This table covers 17 crystals that contain tantalum. Their formation energy and density were calculated in GPAW 26.7.0 at the PBE+D3(BJ) level.

```
crystal             formation energy (eV/atom)  density (g/cm³)
TaWMo2Se8 (P-6m2)                        −0.68             8.17
TaMoSe4 (P-3m1)                          −0.73             7.99
TaWSe4 (P-6m2)                           −0.68             9.16
ZrTaSe4 (P2/m)                           −1.06             7.28
TaW2MoS8 (Pmm2)                          −1.03             7.07
Ta3NbS8 (Pmm2)                           −1.19             6.73
Ta2Mo2SeS7 (P3m1)                        −1.03             6.47
TaBiC2 (P6_3mc)                           0.79             9.43
Ta2Nb2Se7S (Cm)                          −0.85             7.44
TaSbCl8 (Cmmm)                           −1.10             3.61
TaBi2SbI2 (P-6m2)                         0.11             9.47
TiTaSe2S2 (C2/m)                         −1.14             6.35
Hf3Ta2Se4S6 (P3m1)                       −1.30             7.31
TaWS4 (Cm)                               −1.07             7.62
TaMoTe2S2 (P-6m2)                        −0.73             7.86
YTaBr4Cl4 (P2)                           −1.65             4.00
TaV2AsS6 (Cm)                            −0.81             4.90
```

As the density rises, the formation energy mostly rises too, though not in every case. Despite a density of 7.31 g/cm³, higher than the 4.90 g/cm³ of TaV2AsS6, Hf3Ta2Se4S6 has a formation energy of −1.30 eV/atom, which is lower than the −0.81 eV/atom of TaV2AsS6. Of all entries, TaBiC2 has the highest formation energy, at 0.79 eV/atom, and YTaBr4Cl4 the lowest, at −1.65 eV/atom.